Below are 16 crystals of three elements with their elastic constant C12 and shear modulus. All values were calculated with PBEsol using VASP 6.6.1.

| crystal | structure | C12 (GPa) | shear modulus (GPa) |
|---|---|---|---|
| Mg6TeS5 | P3m1 | 45 | 16.0 |
| Li2PtH4 | I4/mmm | 9 | 16.2 |
| AlAgTe2 | P3m1 | 42 | 16.6 |
| Mg3GaP | Pm-3m | 21 | 20.2 |
| SrMg2Bi2 | P-3m1 | 23 | 23.6 |
| BeHgS2 | R3m | 43 | 28.8 |
| Ge4Te3S | R3m | 22 | 28.8 |
| Be4CdTe5 | I-4m2 | 22 | 31.3 |
| CaAgAs | P6_3/mmc | 72 | 32.9 |
| Li2AlPt | F-43m | 78 | 41.1 |
| InBP2 | R3m | 48 | 42.7 |
| NbGaNi2 | Heusler | 195 | 43.9 |
| AlCu2Mo3 | P4/mmm | 128 | 57.3 |
| Ni3AgC | Pm-3m | 146 | 66.5 |
| TaMoN | R3m | 229 | 82.7 |
| Hf3GeO8 | R-3 | 203 | 102.4 |

Crystals with a higher shear modulus mostly have a higher elastic constant C12 as well. An exception: Ge4Te3S, with shear modulus 28.8 GPa, has an elastic constant C12 of 22 GPa, while Mg6TeS5, with shear modulus 16.0 GPa, has 45 GPa. So Ge4Te3S has the higher shear modulus, but its elastic constant C12 is lower.